We calculated the band gaps of 9 crystals that contain silicon. The method was MS2, and the program was VASP 6.6.1. The results fill the table below. Before these calculations, the structures had been relaxed with PBE. One column needs no calculation. The mean atomic mass comes straight from the formula.

| crystal | band gap (eV) | mean atomic mass (u) |
|---|---|---|
| ZrTa3Si4 (Pmm2) | 0.00 | 93.3 |
| MgSiN2 (P-6m2) | 0.43 | 20.1 |
| SiGe3O8 (Immm) | 2.26 | 31.2 |
| Si3Ge2 (R3m) | 0.96 | 45.9 |
| Ti4PtSi3 (Pm) | 0.00 | 58.9 |
| TiSiC2 (P3m1) | 1.29 | 25.0 |
| Ni2Pd2Si3Ge (Pm) | 0.00 | 60.9 |
| KAlSiO4 (P6_3) | 4.83 | 22.6 |
| CoSi2 (fluorite) | 0.00 | 38.4 |

The band gap and the mean atomic mass tend to move in opposite directions. Where the band gap is larger, the mean atomic mass is usually lower. Not every crystal fits. SiGe3O8 has a larger band gap than MgSiN2, 2.26 eV against 0.43 eV. Yet its mean atomic mass is higher, 31.2 u against 20.1 u.